We calculated the degree of spin polarisation near the Fermi level, density of states near the Fermi level and net spin moment per atom of 7 crystals that contain vanadium with PBE in VASP. The table collects the results.

```
crystal   structure  degree of spin polarisation (%)  DOS within 0.2 eV of the Fermi level (states/eV per atom)  net moment per atom (μB)
VCo2Si      Heusler                            56.81                                                        0.9                     0.739
V3InN4        Pm-3m                            64.72                                                        0.8                     0.498
Ba2VFeO6     P4/mmm                            40.43                                                        0.3                     0.389
NbVTe5         Amm2                            34.40                                                        0.5                     0.293
SrMgVO4        I4mm                            83.98                                                        0.3                     0.122
Na2VF6        P-31m                           100.00                                                        0.7                     0.111
Ba2VBiO6     P4/mmm                            55.22                                                        0.2                     0.068
```

Of all entries, VCo2Si has the highest density of states near the Fermi level and Ba2VBiO6 the lowest density of states near the Fermi level, with 0.9 states/eV per atom and 0.2 states/eV per atom. In general, the net spin moment per atom is larger for crystals whose density of states near the Fermi level is higher. Na2VF6 runs against this tendency: its density of states near the Fermi level is higher than that of Ba2VFeO6 (0.7 states/eV per atom vs. 0.3 states/eV per atom), but its net spin moment per atom is smaller (0.111 μB vs. 0.389 μB). The calculations leave open whether all of these crystals can be made, and some of them exist only on paper.